## Calculated maximum zone-centre phonon frequency without LO shift, elastic constant C12 and elastic constant C11 for crystals with the fluorite structure

We calculated the maximum zone-centre phonon frequency without LO shift, elastic constant C12 and elastic constant C11 of 9 crystals with the fluorite structure with LDA in Quantum ESPRESSO 7.5, and the table collects the results.

| crystal | max. phonon at Γ, no LO shift (cm⁻¹) | C12 (GPa) | C11 (GPa) |
|---|---|---|---|
| SrCl2 | 191.8 | 25 | 82 |
| HgF2 | 244.4 | 94 | 171 |
| SrF2 | 300.6 | 58 | 140 |
| CdF2 | 318.0 | 89 | 204 |
| CoSi2 | 348.5 | 168 | 275 |
| CaH2 | 960.9 | 25 | 100 |
| LaH2 | 983.2 | 58 | 95 |
| NbH2 | 1315.8 | 152 | 297 |
| VH2 | 1408.8 | 139 | 325 |

A higher elastic constant C12 tends to go with a higher elastic constant C11 in this table. For CoSi2 and VH2, the elastic constant C12 is 168 GPa and 139 GPa, and the elastic constant C11 is 275 GPa and 325 GPa. Here the crystal with the higher elastic constant C12 has the lower elastic constant C11, against the tendency.